**A table of densities for crystals of two elements**

Using VASP with PBE, I calculated the densities of 7 crystals of two elements, and these are the values. I list the mean atomic mass for reference. It comes from the formula, not from the calculations.

| crystal | density (g/cm³) | mean atomic mass (u) |
|---|---|---|
| RuN (R3m) | 8.8 | 57.54 |
| PtS2 (rutile) | 7.6 | 86.40 |
| OsH (wurtzite) | 17.8 | 95.62 |
| TaSi3 (Fm-3m) | 7.2 | 66.30 |
| Sc3Ge (Fm-3m) | 4.2 | 51.87 |
| Mg5Te2 (R3m) | 3.4 | 53.82 |
| BiP6 (Fm-3m) | 3.3 | 56.40 |

At the top of the range in density is OsH with 17.8 g/cm³, at the bottom BiP6 with 3.3 g/cm³. Broadly, the density rises with the mean atomic mass across the table, though not in every case. Compared with Sc3Ge, BiP6 has a higher mean atomic mass (56.40 u against 51.87 u) and still a density that is lower (3.3 g/cm³ against 4.2 g/cm³). BiP6 is less dense than Sc3Ge even though its atoms are heavier. The reason is that they take up more room, with a volume per atom of 28.4 Å³ against 20.6 Å³.

With PBE, volumes tend to come out slightly too large, which makes the densities slightly too low.